This table holds calculated values for 10 crystals that contain hafnium. It gives their formation energy and mean nearest-neighbour distance. MACE-MPA-0 in MACE was used.

```json
[
  {"crystal": "ZrHfSiSnO8 (Pmm2)", "formation energy (eV/atom)": -2.86, "mean nearest-neighbour distance (Å)": 1.858},
  {"crystal": "ZrHfCrN3 (Imm2)", "formation energy (eV/atom)": -1.31, "mean nearest-neighbour distance (Å)": 1.988},
  {"crystal": "LuHfAlO5 (Amm2)", "formation energy (eV/atom)": -3.47, "mean nearest-neighbour distance (Å)": 1.990},
  {"crystal": "HfPbO3 (Amm2)", "formation energy (eV/atom)": -2.73, "mean nearest-neighbour distance (Å)": 2.121},
  {"crystal": "Sr3Hf2NbO9 (P4/mmm)", "formation energy (eV/atom)": -3.32, "mean nearest-neighbour distance (Å)": 2.227},
  {"crystal": "KLaHfBiO6 (F-43m)", "formation energy (eV/atom)": -2.49, "mean nearest-neighbour distance (Å)": 2.253},
  {"crystal": "ZrHfV2S8 (P1)", "formation energy (eV/atom)": -0.99, "mean nearest-neighbour distance (Å)": 2.442},
  {"crystal": "HfSe2 (P2_1/c)", "formation energy (eV/atom)": -1.17, "mean nearest-neighbour distance (Å)": 2.665},
  {"crystal": "Hf2VNi (P4/mmm)", "formation energy (eV/atom)": -0.17, "mean nearest-neighbour distance (Å)": 2.802},
  {"crystal": "HfNb (C2/m)", "formation energy (eV/atom)": 0.04, "mean nearest-neighbour distance (Å)": 2.856}
]
```

Crystals with a larger mean nearest-neighbour distance mostly have a higher formation energy. Compare Sr3Hf2NbO9 and ZrHfCrN3. Sr3Hf2NbO9 has a larger mean nearest-neighbour distance, 2.227 Å against 1.988 Å. Yet its formation energy is lower, −3.32 eV/atom against −1.31 eV/atom. ZrHfCrN3 and LuHfAlO5 have nearly the same mean nearest-neighbour distance, 1.988 Å and 1.990 Å. Their formation energy differs clearly: −1.31 eV/atom against −3.47 eV/atom.